## Density, Young's modulus, transverse speed of sound and bulk modulus of crystals that contain tin

Listed here are 14 crystals that contain tin together with their density, Young's modulus, transverse speed of sound and bulk modulus. The calculations used GFN1-xTB as implemented in tblite.

| crystal | structure | density (g/cm³) | Young's modulus (GPa) | transverse speed of sound (km/s) | bulk modulus (GPa) |
|---|---|---|---|---|---|
| Si5Sn | I-4m2 | 3.066 | 94 | 3.43 | 81 |
| Si6GeSn | R3m | 3.216 | 96 | 3.39 | 82 |
| Si7SnC8 | P3m1 | 3.705 | 313 | 5.83 | 201 |
| Si7SnC8 | Pm | 3.712 | 310 | 5.81 | 198 |
| Si3Ge2Sn | Cm | 3.998 | 92 | 2.97 | 75 |
| Si2Ge2Sn | R3m | 4.309 | 72 | 2.52 | 68 |
| Si3SnC4 | Cm | 4.442 | 287 | 5.08 | 191 |
| Si2GeSn3 | P3m1 | 4.844 | 59 | 2.12 | 68 |
| Si3Sn7 | R3m | 5.056 | 54 | 2.00 | 61 |
| SiGe7Sn2 | Imm2 | 5.060 | 82 | 2.49 | 70 |
| Ge7Sn | P-43m | 5.171 | 79 | 2.41 | 69 |
| Ge4Sn | R3m | 5.258 | 71 | 2.26 | 66 |
| SiGe4Sn5 | Cm | 5.414 | 62 | 2.07 | 65 |
| Ge7Sn3 | Imm2 | 5.420 | 77 | 2.32 | 66 |

At the top of the range in density stands Ge7Sn3 with 5.420 g/cm³. At the bottom stands Si5Sn with 3.066 g/cm³. As a rule, the entries with a higher bulk modulus are those with a lower density. Si7SnC8 (Pm) and Si5Sn go against this: Si7SnC8 (Pm) has the higher bulk modulus of the two (198 GPa against 81 GPa), yet its density is higher, 3.712 g/cm³ against 3.066 g/cm³. A mean density of 4.257 g/cm³ holds for the 11 crystals that contain silicon, against 5.283 g/cm³ for the rest.